### Crystals of space group P2/m that contain nitrogen: lattice parameter a and lattice parameter b

We run CP2K 2026.2 with PBEsol on 8 crystals of space group P2/m that contain nitrogen and report their calculated lattice parameter a and lattice parameter b in the table.

```json
[
  {"crystal": "WMo3N4", "a (Å)": 4.90, "b (Å)": 2.834},
  {"crystal": "ZrHfTiRuN4", "a (Å)": 5.15, "b (Å)": 3.194},
  {"crystal": "Ti7MoN8", "a (Å)": 5.18, "b (Å)": 2.986},
  {"crystal": "HfTi7N8", "a (Å)": 5.21, "b (Å)": 3.009},
  {"crystal": "ZrHf2MoN4", "a (Å)": 5.45, "b (Å)": 3.172},
  {"crystal": "YSc2AlN4", "a (Å)": 5.52, "b (Å)": 3.189},
  {"crystal": "YSc2InN4", "a (Å)": 5.63, "b (Å)": 3.283},
  {"crystal": "LaSc2AlN4", "a (Å)": 5.72, "b (Å)": 3.220}
]
```

Crystals with a larger lattice parameter a mostly have a larger lattice parameter b as well. An exception is HfTi7N8, whose lattice parameter a of 5.21 Å is larger than that of ZrHfTiRuN4 (5.15 Å), while its lattice parameter b, 3.009 Å, is smaller than that of ZrHfTiRuN4, 3.194 Å. Averaged over the 3 crystals that contain scandium, the lattice parameter a comes to 5.62 Å, against 5.18 Å for the rest.